Calculations with PBE+SOC in GPAW provided the effective electron mass and band gap of 7 single layers, which are presented in the following table. The calculations were performed on structures that had been relaxed with PBEsol beforehand.

```
crystal  electron mass (mₑ)  band gap (eV)
CaHCl                 0.616          3.896
CaHBr                 0.567          4.191
ZnCdF4                0.558          3.959
MoTe2                 0.534          1.044
CaHI                  0.464          3.624
GaInS2                0.221          2.090
GaInSe2               0.158          1.570
```

- With an effective electron mass of 0.616 mₑ, CaHCl stands at the top of the set. GaInSe2 stands at the bottom, with 0.158 mₑ.
- A positive relation between band gap and effective electron mass is apparent. Crystals whose band gap is larger generally have a larger effective electron mass, though not in every case.
- One departure from the trend concerns GaInS2 and MoTe2. With 2.090 eV against 1.044 eV, GaInS2 has the larger band gap, but its effective electron mass (0.221 mₑ) is smaller than that of MoTe2 (0.534 mₑ).
- The 3 crystals that contain calcium have a mean effective electron mass of 0.549 mₑ, compared with 0.368 mₑ for the remaining ones.